**Calculated formation energy and volume per atom of crystals of space group P6/mmm that contain boron**

Table entries give the formation energy and volume per atom for 12 crystals of space group P6/mmm that contain boron. These values come from SevenNet-l3i5 calculations carried out in SevenNet. The mean atomic mass requires no calculation of the crystal. It is fixed by the composition.

| crystal | formation energy (eV/atom) | mean atomic mass (u) | volume per atom (Å³) |
|---|---|---|---|
| ZrIr3B2 | -0.56 | 115 | 13.2 |
| ZrRh3B2 | -0.60 | 70 | 12.9 |
| ZrRu3B2 | -0.49 | 69 | 12.8 |
| YNi4B | -0.50 | 56 | 12.4 |
| YCo4B | -0.33 | 56 | 12.4 |
| YCo3NiB | -0.36 | 56 | 12.4 |
| ZrCo3B2 | -0.59 | 48 | 10.4 |
| MgB2 | -0.13 | 15 | 9.6 |
| NbB2 | -0.70 | 38 | 9.4 |
| TaB2 | -0.66 | 68 | 9.3 |
| NbMoB4 | -0.49 | 39 | 9.1 |
| TiB2 | -1.08 | 23 | 8.6 |

- The volume per atom ranges from 8.6 Å³ for TiB2 to 13.2 Å³ for ZrIr3B2.
- Crystals with a higher mean atomic mass tend to have a larger volume per atom as well.
- The tendency does not hold for TaB2 and ZrCo3B2: TaB2 has the higher mean atomic mass, 68 u against 48 u, but a smaller volume per atom, 9.3 Å³ against 10.4 Å³.
- The series ZrCo3B2 10.4 Å³, ZrRh3B2 12.9 Å³, ZrIr3B2 13.2 Å³ shows the volume per atom increasing steadily as one element moves down its group.